For 7 aluminium vacancies we calculated the defect formation energy and maximum shift of a host atom with PET-OMAD-S, running UPET, and the results are summarised below.

| crystal | crystal structure | defect | defect formation energy (eV) | max. shift of a host atom (Å) |
|---|---|---|---|---|
| Ga3AlAs4 | I222 | Al vacancy, +0.5% biaxial strain in the (100) plane, cell of 31 atoms | 3.35 | 0.22 |
| TiAlCoRh | P4mm | Al vacancy, cell of 31 atoms | 2.31 | 0.18 |
| TiTaAl6 | Cmmm | Al vacancy (site 2 of 3), +1.5% biaxial strain in the (001) plane, cell of 31 atoms | 2.29 | 0.12 |
| BaAl4 | I4/mmm | Al vacancy (4-fold site), cell of 44 atoms | 1.21 | 0.11 |
| TiTa2NbAl12 | Pmmm | Al vacancy (site 5 of 6), cell of 31 atoms | 2.01 | 0.05 |
| Ti4Al7Pt | Pmmm | Al vacancy (site 2 of 5), cell of 23 atoms | 2.11 | 0.04 |
| Al | fcc | Al vacancy, cell of 26 atoms | 0.74 | 0.03 |

The Al vacancy in Ga3AlAs4 has the largest maximum shift of a host atom in the table (0.22 Å), and the Al vacancy in Al the smallest maximum shift of a host atom (0.03 Å). On the whole, the maximum shift of a host atom is larger where the defect formation energy is higher. The tendency does not hold for the Al vacancy in Ti4Al7Pt against the Al vacancy in BaAl4: the defect formation energy is higher for the Al vacancy in Ti4Al7Pt (2.11 eV against 1.21 eV), whereas its maximum shift of a host atom is smaller (0.04 Å against 0.11 Å).

The energies are for neutral defects, taking the pure elements as the source and sink of atoms.